Mean nearest-neighbour distance and density across crystals that contain gallium

We calculated the mean nearest-neighbour distance and density of 11 crystals that contain gallium with GFN1-xTB, using tblite, and collected the results in the table below. The mean atomic mass comes straight from the formula, not from the calculations.

| crystal | mean nearest-neighbour distance (Å) | density (g/cm³) | mean atomic mass (u) |
|---|---|---|---|
| Al4GaP5 (I-4m2) | 2.406 | 2.552 | 33 |
| Al5GaAsP5 (Cm) | 2.397 | 2.782 | 36 |
| ScAl2GaP4 (P4/mmm) | 2.481 | 3.560 | 37 |
| Ga2O3 (C2/m) | 1.881 | 5.567 | 37 |
| AlGa3P4 (Cm) | 2.418 | 3.366 | 45 |
| Al3Ga2As2P3 (R3m) | 2.411 | 3.486 | 46 |
| Al6GaAs6N (Imm2) | 2.336 | 4.093 | 50 |
| Ga4AsP3 (Pmm2) | 2.446 | 4.064 | 56 |
| AlGa2In2As5 (I-4m2) | 2.496 | 5.239 | 77 |
| GaIn4As3P2 (R3m) | 2.553 | 5.153 | 82 |
| GaIn3As3N (R3m) | 2.433 | 5.683 | 82 |

GaIn3As3N has the highest density in the table, at 5.683 g/cm³. Al4GaP5 has the lowest density, at 2.552 g/cm³. The mean atomic mass mostly goes up with the density. Ga2O3 and Ga4AsP3 go against this. Ga2O3 has the higher density (5.567 g/cm³ against 4.064 g/cm³), yet its mean atomic mass is lower (37 u against 56 u). More room per atom makes Ga4AsP3 the less dense crystal, even though its atoms are heavier than those of Ga2O3. Each takes up 22.818 Å³, compared with 11.182 Å³ in Ga2O3.